For 8 crystals of the Cu3Au type that contain molybdenum, we calculated the density and volume per atom with PBE, using VASP. The results are collected in the table below.

```
crystal  density (g/cm³)  volume per atom (Å³)
Na3Mo               2.78                  24.6
MoH3                6.68                   6.2
W3Mo               16.42                  16.4
ZrMo3               8.96                  17.6
MoSi3               5.38                  13.9
MoC3                6.47                   8.5
HfMo3              11.10                  17.4
MoSb3               8.26                  23.2
```

The volume per atom ranges from 6.2 Å³ for MoH3 to 24.6 Å³ for Na3Mo. The volume per atom and the density vary largely independently of each other across the table. Density is the mean atomic mass divided by the volume per atom. With the mass in u and the volume in Å³, multiplying by 1.6605 gives the density in g/cm³.